The table lists the Fermi velocity, degree of spin polarisation near the Fermi level and net spin moment per atom of 8 crystals that contain iron, calculated with revTPSS in VASP 6.6.1.

<table>
<tr><th>crystal</th><th>mean Fermi velocity (×10⁵ m/s)</th><th>degree of spin polarisation (%)</th><th>net moment per atom (μB)</th></tr>
<tr><td>Fe3Ge (Cu3Au type)</td><td>2.80</td><td>49</td><td>1.6</td></tr>
<tr><td>FeNi3 (Cu3Au type)</td><td>3.22</td><td>57</td><td>1.2</td></tr>
<tr><td>FePt (CsCl type)</td><td>3.37</td><td>79</td><td>1.7</td></tr>
<tr><td>FePd (WC type)</td><td>3.42</td><td>70</td><td>1.6</td></tr>
<tr><td>FeNi (R-3m)</td><td>3.65</td><td>61</td><td>1.6</td></tr>
<tr><td>Fe3As (Cu3Au type)</td><td>3.73</td><td>24</td><td>2.0</td></tr>
<tr><td>MnFeNiPd (P4mm)</td><td>3.84</td><td>53</td><td>1.9</td></tr>
<tr><td>MnFeNiPt (P4mm)</td><td>4.06</td><td>43</td><td>1.9</td></tr>
</table>

- Values of net spin moment per atom range from 1.2 μB for FeNi3 to 2.0 μB for Fe3As.
- Where the Fermi velocity is higher, the net spin moment per atom is mostly larger too.
- Compare FeNi with FePt: the Fermi velocity is 3.65 ×10⁵ m/s against 3.37 ×10⁵ m/s, so higher for FeNi, while the net spin moment per atom of FeNi is smaller, 1.6 μB against 1.7 μB.